## Calculated gap between filled and empty levels and maximum atomic spin moment of bismuth-doped crystals

We calculated the gap between filled and empty levels and maximum atomic spin moment of 15 bismuth-doped crystals with r2SCAN, using VASP, and collected the results in the table. The structures used here come from an earlier relaxation with PBEsol, a different method.

| crystal | crystal structure | defect | gap between filled and empty levels (eV) | max. spin moment of an atom (μB) |
|---|---|---|---|---|
| HfSiGeSnO8 | Imm2 | Bi-doped, cell of 48 atoms | 0.000 | 0.15 |
| ZrO2 | Ccce | Bi-doped, +2% biaxial strain in the (110) plane, cell of 24 atoms | 0.378 | 0.17 |
| Si2GeSnO8 | Pm | Bi-doped, cell of 48 atoms | 0.210 | 0.17 |
| TiSiO4 | F-43m | Bi-doped, cell of 24 atoms | 0.756 | 0.18 |
| CdTe | zinc blende | Bi-doped, cell of 32 atoms | 0.000 | 0.18 |
| Sn3Se5S | – | Bi-doped, sheet, cell of 27 atoms | 0.000 | 0.21 |
| Mg2SiGeN4 | Pc | Bi-doped, cell of 32 atoms | 0.532 | 0.22 |
| SbSe2 | – | Bi-doped, sheet, cell of 72 atoms | 0.233 | 0.23 |
| Cs4CdAsP | R3m | Bi-doped, cell of 28 atoms | 0.598 | 0.24 |
| V2Pb3O8 | C2 | Bi-doped, cell of 26 atoms | 0.000 | 0.29 |
| Y2Si2O7 | C2/m | Bi-doped, cell of 33 atoms | 1.015 | 0.33 |
| Cd2TeSe | R3m | Bi-doped, cell of 28 atoms | 0.074 | 0.38 |
| PbI2 | – | Bi-doped, sheet, cell of 36 atoms | 0.231 | 0.40 |
| Zn2Cd3Se2S3 | Cm | Bi-doped, cell of 30 atoms | 0.247 | 0.41 |
| VCr2O6 | P4_2/mnm | Bi-doped, cell of 36 atoms | 0.000 | 2.48 |

There is no clear tendency between maximum atomic spin moment and gap between filled and empty levels among these crystals.